For 13 crystals of three elements, we calculated the formation energies with PBE, using CP2K. The results are collected in the table. The mean atomic mass is not a calculated result. It follows directly from the formula.

| crystal | structure | formation energy (eV/atom) | mean atomic mass (u) |
|---|---|---|---|
| Li7InO4 | Pmmm | −1.418 | 18.9 |
| Sc3Al2N5 | Immm | −1.590 | 25.9 |
| Ti6AlN7 | C2/m | −1.693 | 29.4 |
| Ti5C2N3 | Immm | −1.439 | 30.5 |
| Ti4Si3Ge | Pmmm | −0.505 | 43.5 |
| VMoN2 | P-6m2 | −0.681 | 43.7 |
| Al3NiCu2 | Fmm2 | −0.155 | 44.5 |
| Mg2ZnAg | Heusler | −0.131 | 55.5 |
| Al3Cu3Rh2 | P-6m2 | −0.357 | 59.7 |
| CsSb2S4 | P-1 | −0.509 | 72.1 |
| ZrTa2N3 | I4/mmm | −1.251 | 82.5 |
| NbAlOs2 | Heusler | −0.420 | 125.1 |
| Bi2SbAs3 | Cm | 0.054 | 127.4 |

- Now compare formation energy and mean atomic mass. Crystals with a higher formation energy mostly have a higher mean atomic mass as well. This is a tendency, not a strict rule.
- Here is a case that breaks the rule. Al3NiCu2 has a formation energy of −0.155 eV/atom, ZrTa2N3 one of −1.251 eV/atom. So the formation energy is higher for Al3NiCu2. Its mean atomic mass is 44.5 u, though, and that is lower than 82.5 u for ZrTa2N3.
- Start with the extremes. Bi2SbAs3 has the highest formation energy in the table, at 0.054 eV/atom. Ti6AlN7 has the lowest, at −1.693 eV/atom.
- The mean formation energy is −1.331 eV/atom for the 5 crystals that contain nitrogen. It is −0.430 eV/atom for the others in the table.